### Band gaps of crystals of three elements

For 6 crystals of three elements, we calculated the band gaps with HSE06@PBE in GPAW 26.7.0, and the results are gathered in the table below. The crystal structures were not relaxed with the same method. That step had already been done with PBE. Unlike the other columns, the mean atomic mass needs no calculation of the crystal. The formula fixes it.

```
crystal   structure  band gap (eV)  mean atomic mass (u)
Cs2LiBi        Cmcm          1.040                   120
Zn3BeTe4       Amm2          2.409                    89
K2ReBr6       Fm-3m          2.552                    83
LuAlN2     I4_1/amd          2.385                    57
PbAs2O6       P-31m          3.287                    50
Si3GeO8        Cmmm          5.551                    24
```

Crystals with a larger band gap mostly have a lower mean atomic mass, although this is a tendency rather than a strict rule. Not every pair follows this. Although Zn3BeTe4 has a larger band gap than LuAlN2 (2.409 eV against 2.385 eV), its mean atomic mass is higher (89 u against 57 u). Si3GeO8 has the largest band gap of the table, 5.551 eV. At the other end is Cs2LiBi, with 1.040 eV.